### Computed density, Young's modulus and elastic constant C13 for crystals of space group I-4m2

Here we look at 10 crystals of space group I-4m2. For each one, the density, Young's modulus and elastic constant C13 were computed with SevenNet-0, using SevenNet, and the results are collected in the table.

```
crystal      density (g/cm³)  Young's modulus (GPa)  C13 (GPa)
BaMnIrAs2                8.1                     56       38.2
ZrVRuSi2                 6.5                     82      162.1
ZrHfGe2O8                6.2                    210      126.9
SrMnNiAs2                6.1                     59       42.6
LaTaSiGeO8               6.0                     86      110.0
GaIn4Sb3As2              5.4                     37       33.8
TiAl2Ag                  5.3                     47       65.5
VSbO4                    5.0                    127       97.7
Ga2InP3                  4.3                     75       53.2
Zn4CdS5                  4.2                     72       56.0
```

Of all the crystals listed, ZrVRuSi2 has the highest elastic constant C13 and GaIn4Sb3As2 the lowest elastic constant C13, with 162.1 GPa and 33.8 GPa. Sort the rows by Young's modulus and the elastic constant C13 mostly climbs along with it, so a higher Young's modulus usually means a higher elastic constant C13. SrMnNiAs2 and TiAl2Ag run against this tendency. SrMnNiAs2 has the higher Young's modulus of the two (59 GPa and 47 GPa), while its elastic constant C13 is lower (42.6 GPa and 65.5 GPa). The 3 crystals that contain arsenic have a mean elastic constant C13 of 38.2 GPa. For the others the mean is 95.9 GPa.

These calculations do not settle whether all of the crystals can be made. Some of them have so far only been studied on paper.